**Electron affinity and band gap of films with (001) faces that contain silicon from calculation**

The table lists the electron affinity and band gap of 9 films with (001) faces that contain silicon, calculated with PBE in GPAW. All structures used here were relaxed beforehand with PBEsol.

<table>
<tr><th>crystal</th><th>crystal structure</th><th>film</th><th>electron affinity (eV)</th><th>band gap (eV)</th></tr>
<tr><td>Si3Ge(001)</td><td>P2/m</td><td>13.4 Å, H-capped</td><td>3.541</td><td>0.767</td></tr>
<tr><td>SiGeO4(001)</td><td>P2_1</td><td>14.1 Å</td><td>5.125</td><td>2.946</td></tr>
<tr><td>Si5Se2O8(001)</td><td>–</td><td>9 Å, Se at the surface</td><td>4.038</td><td>2.419</td></tr>
<tr><td>Si5S2O8(001)</td><td>–</td><td>9 Å, S at the surface</td><td>4.127</td><td>2.932</td></tr>
<tr><td>SiO2(001)</td><td>–</td><td>9 Å, O at the surface</td><td>4.336</td><td>3.722</td></tr>
<tr><td>SiGeSn(001)</td><td>C2/m</td><td>16.0 Å, H-capped</td><td>3.784</td><td>0.651</td></tr>
<tr><td>Si(001)</td><td>diamond</td><td>4.1 Å, H-capped</td><td>3.233</td><td>2.338</td></tr>
<tr><td>ZnSiO3(001)</td><td>C2/m</td><td>11.0 Å</td><td>4.646</td><td>2.931</td></tr>
<tr><td>NaSi2(001)</td><td>P4_132</td><td>6.4 Å</td><td>3.908</td><td>0.213</td></tr>
</table>

The largest electron affinity in the set belongs to SiGeO4(001), at 5.125 eV, while Si(001) has the smallest electron affinity, at 3.233 eV. Where the band gap is larger, the electron affinity is usually larger too.

Compared with NaSi2(001), Si(001) has a larger band gap (2.338 eV against 0.213 eV) but a smaller electron affinity (3.233 eV against 3.908 eV), contrary to the trend. For the 5 crystals that contain oxygen, the mean electron affinity is 4.454 eV. The remaining crystals average 3.616 eV.